Using VASP 6.6.1 at the LAK level, we calculated the volume per atom and density of states near the Fermi level of 10 crystals of space group P4/mmm. The table summarizes the results. Unlike the other columns, the mean atomic mass comes directly from the formula, not from the calculations.

| crystal | volume per atom (Å³) | mean atomic mass (u) | DOS within 0.2 eV of the Fermi level (states/eV per atom) |
|---|---|---|---|
| NiPt2Ru | 14.3 | 137.48 | 1.48 |
| Fe3Ni2Pt | 12.8 | 80.00 | 0.73 |
| Fe3Pd2Pt | 14.6 | 95.91 | 0.59 |
| FeSi2 | 12.4 | 37.34 | 0.31 |
| Ti2Pb2O5 | 14.3 | 65.57 | 0.27 |
| BaSrRu2O6 | 13.0 | 52.31 | 0.26 |
| GaNi5As | 12.5 | 62.59 | 0.24 |
| AlNi5As | 12.4 | 56.48 | 0.21 |
| ZrHfGe2 | 20.7 | 103.74 | 0.21 |
| CdPbS2 | 25.0 | 95.93 | 0.08 |

With similar mean atomic masses of 95.91 u and 95.93 u, Fe3Pd2Pt and CdPbS2 still differ markedly in volume per atom: 14.6 Å³ against 25.0 Å³. A higher mean atomic mass mostly goes with a larger volume per atom. Compared with CdPbS2, NiPt2Ru has a higher mean atomic mass, 137.48 u against 95.93 u, and nevertheless a smaller volume per atom, 14.3 Å³ against 25.0 Å³. A further exception is GaNi5As: its mean atomic mass is higher than that of BaSrRu2O6 (62.59 u against 52.31 u), yet its volume per atom is smaller (12.5 Å³ against 13.0 Å³). The mean volume per atom is 13.0 Å³ among the 4 crystals that contain nickel and 16.7 Å³ among the others.